Listed below are 14 crystals of space group Fm-3m together with their degree of spin polarisation near the Fermi level and volume per atom, as calculated in VASP at the PBE level. Unlike the other columns, the mean atomic mass is fixed by the formula and was not computed.

```
crystal    mean atomic mass (u)  degree of spin polarisation (%)  volume per atom (Å³)
Sr2CoWS6                     61                              8.9                  20.8
NbFe3                        65                              9.2                  12.8
Mn3Al                        48                             19.1                  11.6
Sc2MnFeO6                    30                             40.4                  10.3
FeAg3                        95                             63.2                  16.7
FeNi6Pt                      75                             70.2                  11.7
Ni3Ag                        71                             74.0                  12.6
Ni7Pd                        65                             80.5                  11.5
Y2MnFeO6                     38                             84.2                  11.1
Ba2ZnOsO6                    63                             94.0                  13.7
La2MnFeO6                    48                             98.8                  11.8
Ce2ZrCoO6                    53                            100.0                  12.6
ZrFePb2O6                    66                            100.0                  12.7
K2TlRuF6                     50                            100.0                  19.6
```

The series Sc2MnFeO6 40.4 %, Y2MnFeO6 84.2 %, La2MnFeO6 98.8 % replaces one element by the next one down its group, and the degree of spin polarisation near the Fermi level grows each time. The mean atomic mass and the degree of spin polarisation near the Fermi level show no obvious connection across these crystals. The 6 crystals that contain oxygen have a mean degree of spin polarisation near the Fermi level of 86.2 %, the others a mean of 53.1 %.